Below you'll find 6 crystals of three elements with their volume per atom and formation energy. These are calculated values. The method was PBE, run in GPAW.

```
crystal   structure  volume per atom (Å³)  formation energy (eV/atom)
TiTaO4        P-4m2                10.506                     -2.6716
TaNbO4        I-4m2                12.014                     -2.5501
MgZn2O3      P6_3mc                12.292                     -1.8215
Ta2SiGe3       Amm2                16.049                     -0.2268
CaMg7Si4      P-43m                22.535                     -0.1812
CuAu3Sb4       P2/m                23.256                     -0.0260
```

Ranking by formation energy gives the same sequence as ranking by volume per atom, all the way through. CuAu3Sb4 has the largest volume per atom in the table, at 23.256 Å³. TiTaO4 has the smallest, at 10.506 Å³.